We calculated the density of states near the Fermi level and distance to the site's neighbours of 10 point defects in crystals that contain palladium with r2SCAN in VASP 6.6.1 and give the results in the table.

| crystal | crystal structure | defect | DOS within 0.4 eV of the Fermi level (states/eV per atom) | mean distance to neighbours (Å) |
|---|---|---|---|---|
| ThPd2Si2 | I4/mmm | Pt-doped, cell of 25 atoms | 0.447 | 2.48 |
| PdSe2 | Pa-3 | S-doped, cell of 24 atoms | 0.551 | 2.49 |
| Pd2Si | P-62m | As-doped, cell of 27 atoms | 0.193 | 2.67 |
| PdPtSiGe | Pmn2_1 | 25% Ga | 0.238 | 2.67 |
| Au2PdSn3 | R-3c | 16.7% Ga | 0.349 | 2.70 |
| CaPd2Ge2 | I4/mmm | Bi-doped, −1.5% biaxial strain in the (001) plane, cell of 25 atoms | 0.481 | 2.76 |
| CdPd5Se | P4/mmm | 10% Pt | 0.336 | 2.81 |
| BaPd2 | cubic Laves | Pt-doped, cell of 24 atoms | 0.242 | 2.82 |
| Ca2Pd3Ge | R-3m | 12.5% Zr | 0.448 | 3.16 |
| BaPd5 | P6/mmm | K-doped, cell of 36 atoms | 0.855 | 3.40 |

Of the crystals in the table, K-doped BaPd5 has the highest density of states near the Fermi level, 0.855 states/eV per atom, and As-doped Pd2Si the lowest, 0.193 states/eV per atom. Knowing the density of states near the Fermi level of a crystal in this set says little about its distance to the site's neighbours. A similar density of states near the Fermi level does not mean a similar distance to the site's neighbours: Pt-doped ThPd2Si2 and Ca2Pd3Ge with 12.5% Zr have densities of states near the Fermi level of 0.447 states/eV per atom and 0.448 states/eV per atom but distances to the site's neighbours of 2.48 Å and 3.16 Å. The mean density of states near the Fermi level is 0.293 states/eV per atom for the 3 crystals that contain silicon and 0.466 states/eV per atom for those that do not.